The values in this table come from PBEsol calculations in VASP and cover the distance to the site's neighbours, density of states near the Fermi level and change in volume per atom of 7 point defects in crystals that contain tantalum.

| crystal | crystal structure | defect | mean distance to neighbours (Å) | DOS within 0.4 eV of the Fermi level (states/eV per atom) | change in volume (%) |
|---|---|---|---|---|---|
| Ti2TaAlC2 | P6_3/mmc | 25% Mg | 2.205 | 0.429 | 2.9 |
| TaNb2C3 | P-3m1 | Mo-doped, cell of 24 atoms | 2.217 | 0.343 | -0.6 |
| HfTa2C3 | P2/m | 25% Nb | 2.255 | 0.285 | 0.1 |
| HfTaC2 | P4/mmm | 12.5% N | 2.288 | 0.259 | -0.4 |
| ScTaC2 | Pmmn | 25% B | 2.304 | 0.276 | 2.7 |
| TaCo2Ir | P4/mmm | 12.5% Ti | 2.600 | 0.895 | -0.6 |
| Ta2WSi6 | C222 | 4.17% Sn | 2.888 | 0.284 | 1.8 |

HfTa2C3 with 25% Nb and Ta2WSi6 with 4.17% Sn have nearly the same density of states near the Fermi level (0.285 states/eV per atom and 0.284 states/eV per atom) but clearly different values of the change in volume per atom (0.1 % and 1.8 %). Across these crystals, knowing the density of states near the Fermi level tells little about the change in volume per atom.